# Calculated volume per atom, density, formation energy and net spin moment per atom of crystals of two elements

Below are 8 crystals of two elements. For each, volume per atom, density, formation energy and net spin moment per atom were calculated with PBEsol, using VASP.

| crystal | structure | volume per atom (Å³) | density (g/cm³) | formation energy (eV/atom) | net moment per atom (μB) |
|---|---|---|---|---|---|
| EuZn3 | Fm-3m | 18.2 | 7.96 | -0.2203 | 1.70 |
| FePt3 | P4/mmm | 14.3 | 18.62 | -0.1962 | 0.00 |
| FePt3 | C2/m | 14.3 | 18.58 | -0.1213 | 0.94 |
| Fe3Co | Fm-3m | 11.0 | 8.56 | -0.0154 | 2.27 |
| Co4Rh | I4/m | 11.2 | 10.05 | 0.0591 | 1.49 |
| Fe3Co7 | Amm2 | 10.6 | 9.12 | 0.0653 | 1.77 |
| Co2Pd | CdI2 type | 12.0 | 10.35 | 0.0854 | 1.24 |
| Ni2Au | I4/mmm | 12.6 | 13.80 | 0.1050 | 0.32 |

FePt3 (P4/mmm) has the highest density in the table, 18.62 g/cm³. The lowest density belongs to EuZn3, with 7.96 g/cm³. A higher density mostly goes with a smaller net spin moment per atom.

FePt3 (C2/m) and Ni2Au break the trend. The density is higher for FePt3 (C2/m) (18.58 g/cm³) than for Ni2Au (13.80 g/cm³). The net spin moment per atom is larger for FePt3 (C2/m) (0.94 μB) than for Ni2Au (0.32 μB). Split the table by whether the crystals contain cobalt. The 4 that do have a mean density of 9.52 g/cm³. The others have a mean of 14.74 g/cm³.